### Calculated minimum direct gap and effective hole mass of crystals that contain zinc

Calculated values of minimum direct gap and effective hole mass are given below for 18 crystals that contain zinc. All calculations used WC and were run in FLEUR. Relaxed structures from PBEsol served as the starting point for these calculations.

| crystal | structure | minimum direct gap (eV) | hole mass (mₑ) |
|---|---|---|---|
| MgZn3Se2S2 | P3m1 | 1.7 | 0.328 |
| Mg2ZnO3 | P-3m1 | 3.2 | 1.105 |
| ZnS | zinc blende | 2.1 | 0.353 |
| MgZn5O6 | Cm | 1.1 | 0.588 |
| MgZnHgS3 | P3m1 | 0.8 | 0.341 |
| HfZnO3 | R32 | 3.5 | 1.759 |
| MgZnSe2 | P3m1 | 1.5 | 0.331 |
| ZnAl2SnN4 | Pm | 0.8 | 0.491 |
| CaZn2As2 | P-3m1 | 0.4 | 0.142 |
| ZnCd2Te2Se | I-4m2 | 0.5 | 0.134 |
| MgZn2Se3 | P3m1 | 1.4 | 0.277 |
| ZnO | wurtzite | 0.7 | 0.403 |
| CaZnSe2 | P3m1 | 1.3 | 0.640 |
| ZnPbSeS | R3m | 1.4 | 0.623 |
| Cs4ZnCl6 | Im-3m | 4.2 | 2.750 |
| ZnCdTeSe | Pmm2 | 0.5 | 0.138 |
| ZnCdSeS | R3m | 1.0 | 0.234 |
| ZnO | zinc blende | 0.6 | 0.341 |

The effective hole mass ranges from 0.134 mₑ for ZnCd2Te2Se to 2.750 mₑ for Cs4ZnCl6. There is a general tendency for the minimum direct gap to be larger where the effective hole mass is larger. Compare ZnAl2SnN4 with MgZn3Se2S2: effective hole mass 0.491 mₑ against 0.328 mₑ, minimum direct gap 0.8 eV against 1.7 eV. Here the larger effective hole mass comes with a smaller minimum direct gap, contrary to the tendency.